**Comparing elastic constant C13, bulk modulus and maximum zone-centre phonon frequency without LO shift across crystals that contain nitrogen**

Here we look at 11 crystals that contain nitrogen. For each one the table gives elastic constant C13, bulk modulus and maximum zone-centre phonon frequency without LO shift, calculated with PET-OMAD-S using UPET.

<table>
<tr><th>crystal</th><th>structure</th><th>C13 (GPa)</th><th>bulk modulus (GPa)</th><th>max. phonon at Γ, no LO shift (cm⁻¹)</th></tr>
<tr><td>Sr2BN2Cl</td><td>R-3m</td><td>30.9</td><td>49</td><td>1728</td></tr>
<tr><td>ZrW2MoN4</td><td>P3m1</td><td>208.9</td><td>323</td><td>930</td></tr>
<tr><td>Ti3CN2</td><td>P-3m1</td><td>164.6</td><td>264</td><td>676</td></tr>
<tr><td>YSc4N5</td><td>I4/mmm</td><td>85.2</td><td>191</td><td>648</td></tr>
<tr><td>WMo3N4</td><td>P-6m2</td><td>230.2</td><td>349</td><td>639</td></tr>
<tr><td>Al2InSbN2</td><td>I-4m2</td><td>93.4</td><td>104</td><td>583</td></tr>
<tr><td>NbMoN2</td><td>P6_3/mmc</td><td>180.8</td><td>318</td><td>580</td></tr>
<tr><td>TaNbN</td><td>P3m1</td><td>188.8</td><td>245</td><td>570</td></tr>
<tr><td>ZrHfTiN3</td><td>P3m1</td><td>184.8</td><td>248</td><td>558</td></tr>
<tr><td>TaMoN2</td><td>P-3m1</td><td>213.3</td><td>337</td><td>554</td></tr>
<tr><td>Sr2IN</td><td>R-3m</td><td>21.6</td><td>44</td><td>317</td></tr>
</table>

The bulk modulus is highest for WMo3N4 (349 GPa) and lowest for Sr2IN (44 GPa). Sorting the rows by bulk modulus reveals a pattern. Crystals whose bulk modulus is higher tend to have an elastic constant C13 that is higher, though not in every case. Ti3CN2 and TaNbN go against this tendency. Ti3CN2 has the higher bulk modulus of the two (264 GPa and 245 GPa), but its elastic constant C13 of 164.6 GPa is lower than that of TaNbN, which is 188.8 GPa. It is worth remembering that some of these crystals exist only on paper. Calculations of this kind cannot show whether all of them can be made.